# Calculated formation energy, elastic constant C13 and Debye temperature of crystals that contain arsenic

Below are 10 crystals that contain arsenic with their formation energy, elastic constant C13 and Debye temperature. All values are calculated, with LDA in SIESTA 5.4.2.

```
crystal             formation energy (eV/atom)  C13 (GPa)  elastic Debye temperature (K)
InAs (wurtzite)                          -0.22       33.7                            242
MgZnAsI (P3m1)                           -0.48       14.9                            126
Ga3As2P (I-4m2)                          -0.35       55.8                            368
Mg2AsBr (R3m)                            -0.84       15.8                            193
ZnGeAs2 (I-42d)                          -0.07       51.8                            317
AlInAs2 (P-4m2)                          -0.36       52.1                            302
Al2CuAsSe2 (I-4m2)                       -0.53       63.8                            317
YAlAs2 (P4/mmm)                          -0.81       32.2                            341
YAsO4 (I4_1/amd)                         -2.63       95.3                            484
ZnSnAs2 (I-42d)                          -0.09       49.0                            274
```

In this table the highest Debye temperature belongs to YAsO4, with 484 K, and the lowest Debye temperature to MgZnAsI, with 126 K. I find that a higher Debye temperature usually goes with a higher elastic constant C13 here. I note YAlAs2 and AlInAs2 as one departure from the rule. The Debye temperature of YAlAs2 (341 K) is higher than that of AlInAs2 (302 K), and still its elastic constant C13, 32.2 GPa, is lower than 52.1 GPa.